Crystals that contain nitrogen and their band gap, electronic permittivity and volume per atom

The table we put together listed the band gap, electronic permittivity and volume per atom of 6 crystals that contain nitrogen, all calculated with PBEsol in Quantum ESPRESSO.

```
crystal	structure	band gap (eV)	electronic relative permittivity	volume per atom (Å³)
Ba2HN	P-3m1	1.45	7.8	22.103
YAl2InN4	C2/m	1.90	7.8	10.835
YAl2N3	P3m1	2.13	6.2	12.745
Ge2SiN4	Imma	2.31	6.3	9.375
AsP2N5	Cm	2.39	5.7	10.185
GaB2N3	Imm2	2.77	5.2	7.408
```

When we lined up band gap against electronic permittivity, the crystals with a larger band gap mostly had a lower electronic permittivity, though not in every case. One exception was Ge2SiN4 against YAl2N3. Ge2SiN4 had the larger band gap (2.31 eV against 2.13 eV), yet its electronic permittivity was higher, 6.3 against 6.2. GaB2N3 stood out with the largest band gap of the set, 2.77 eV, and Ba2HN with the smallest band gap, 1.45 eV.